**Calculated band gaps of crystals with the half-Heusler structure**

This table holds calculated band gaps for 7 crystals with the half-Heusler structure, obtained with LDA in Elk. All structures had first been relaxed with PBEsol. The mean atomic mass was derived from the formula rather than computed. With LDA, calculated band gaps tend to come out smaller than measured values.

| crystal | mean atomic mass (u) | band gap (eV) |
|---|---|---|
| ZrPdSn | 105 | 0.51 |
| LiMgP | 21 | 1.42 |
| LiZnP | 34 | 1.16 |
| VNiSi | 46 | 0.00 |
| HfNF | 70 | 3.79 |
| TiNF | 27 | 1.49 |
| ZrNF | 41 | 3.14 |

For band gap, the extremes were HfNF at 3.79 eV and VNiSi at 0.00 eV. In this set, the mean atomic mass did not follow the band gap in any recognisable pattern. For the crystals that contain nitrogen, 3 in all, the mean band gap came to 2.81 eV. The others averaged 0.77 eV. Along TiNF 1.49 eV, ZrNF 3.14 eV, HfNF 3.79 eV, with one element stepping down its group, each step raised the band gap.